Table contents: electron affinity, ionisation energy and minimum direct gap of 12 films with (110) faces, from r2SCAN+rVV10 calculations performed with VASP. Crystal structures were relaxed beforehand with r2SCAN.

```
crystal,crystal structure,film,electron affinity (eV),ionisation energy (eV),minimum direct gap (eV)
BeSnAs2(110),I-42d,15.8 Å,4.6,5.14,0.9
AlN(110),zinc blende,7.7 Å,2.9,5.67,3.3
HgS(110),zinc blende,12.5 Å,5.1,5.77,0.7
ZnS(110),zinc blende,7.6 Å,3.4,6.33,3.0
SiGe(110),zinc blende,"3.9 Å, H-capped",2.7,5.16,2.4
PbSe(110),rock salt,11.0 Å,4.3,4.59,0.3
BN(110),zinc blende,15.3 Å,3.8,6.95,3.7
HgSe(110),zinc blende,8.7 Å,4.7,5.55,0.8
PbTe(110),rock salt,13.7 Å,3.9,4.95,1.1
Rb2ICl(110),P4/mmm,14.6 Å,1.2,5.39,4.3
CdSe(110),zinc blende,4.3 Å,3.8,5.99,2.2
Mg2SeS(110),P4/mmm,13.3 Å,2.8,5.69,2.9
```

The data show a general trend of minimum direct gap falling with increasing electron affinity. BN(110) deviates from this trend: its electron affinity (3.8 eV) exceeds that of SiGe(110) (2.7 eV), yet its minimum direct gap (3.7 eV) is larger than that of SiGe(110) (2.4 eV). The minimum direct gap ranges from 0.3 eV for PbSe(110) to 4.3 eV for Rb2ICl(110).